Calculated density, formation energy and mean nearest-neighbour distance for crystals of space group Cmcm

Calculated density, formation energy and mean nearest-neighbour distance of 18 crystals of space group Cmcm (PET-OMat-S, UPET). The mean atomic mass requires no calculation, only the formula.

| crystal | density (g/cm³) | formation energy (eV/atom) | mean nearest-neighbour distance (Å) | mean atomic mass (u) |
|---|---|---|---|---|
| K4Bi3 | 4.2 | -0.34 | 3.43 | 112 |
| CaSn | 4.3 | -0.66 | 3.10 | 79 |
| Al2GaN3 | 4.4 | -0.97 | 1.90 | 28 |
| ZrSi2 | 4.8 | -0.65 | 2.59 | 49 |
| VBiSe4 | 5.0 | -0.35 | 2.36 | 96 |
| FeHSe2 | 5.3 | -0.06 | 2.08 | 54 |
| ZrCoH3 | 6.4 | -0.43 | 1.75 | 31 |
| Ga2Tl2Te3Se | 6.7 | -0.42 | 2.79 | 126 |
| Zr3ZnN | 6.8 | -0.94 | 2.38 | 71 |
| ScZnPd | 6.9 | -0.71 | 2.71 | 72 |
| FeB | 6.9 | -0.38 | 1.97 | 33 |
| FeNiSi | 7.2 | -0.29 | 2.37 | 48 |
| Fe3GeN | 8.0 | -0.11 | 2.01 | 51 |
| YBi2 | 9.3 | -0.51 | 3.28 | 169 |
| CoRh | 10.5 | 0.05 | 2.45 | 81 |
| FeCo6Pt | 10.8 | -0.02 | 2.51 | 76 |
| CePt | 11.8 | -1.08 | 2.97 | 168 |
| WC | 13.9 | 0.35 | 2.14 | 98 |

In most cases a crystal with a higher mean atomic mass also has a larger mean nearest-neighbour distance. WC is an exception: its mean atomic mass is higher than that of ZrSi2 (98 u against 49 u), yet its mean nearest-neighbour distance is smaller (2.14 Å against 2.59 Å). Another exception: VBiSe4 exceeds ScZnPd in mean atomic mass (96 u against 72 u), while its mean nearest-neighbour distance of 2.36 Å is smaller than the 2.71 Å of ScZnPd.